# Table of volume per atom and maximum zone-centre phonon frequency without LO shift for crystals that contain lithium

The following table gives volume per atom and maximum zone-centre phonon frequency without LO shift for 13 crystals that contain lithium, as calculated by VASP at the PBEsol level.

| crystal | volume per atom (Å³) | max. phonon at Γ, no LO shift (cm⁻¹) |
|---|---|---|
| LiAl (WC type) | 15.918 | 407 |
| Li3Cd (Fm-3m) | 17.687 | 356 |
| LiSi2 (CdI2 type) | 17.819 | 483 |
| Li2NbVO6 (R-3) | 9.809 | 866 |
| LiHgN (half-Heusler) | 13.337 | 284 |
| LiAuSe (P4/mmm) | 22.325 | 303 |
| LiSiBO4 (I-4) | 9.484 | 976 |
| Li2PdBr4 (P4/mmm) | 24.872 | 281 |
| LiIr (WC type) | 13.143 | 454 |
| Li3Ti (Cu3Au type) | 17.609 | 384 |
| NaLiMn3O6 (C2) | 10.456 | 594 |
| Li6PClO5 (F-43m) | 10.659 | 1011 |
| Li5AsO (F-43m) | 14.977 | 862 |

Maximum zone-centre phonon frequency without LO shift and volume per atom tend to move in opposite directions across the table. The tendency does not hold for LiSi2 compared with LiHgN. Although LiSi2 has the higher maximum zone-centre phonon frequency without LO shift (483 cm⁻¹, against 284 cm⁻¹ for LiHgN), its volume per atom of 17.819 Å³ is larger than the 13.337 Å³ of LiHgN. Maximum zone-centre phonon frequency without LO shift is almost equal for LiHgN (284 cm⁻¹) and Li2PdBr4 (281 cm⁻¹), whereas volume per atom is 13.337 Å³ and 24.872 Å³ respectively. The largest volume per atom in the table is that of Li2PdBr4 (24.872 Å³), the smallest that of LiSiBO4 (9.484 Å³). The 5 crystals that contain oxygen have a mean volume per atom of 11.077 Å³. For the others, the mean is 17.839 Å³.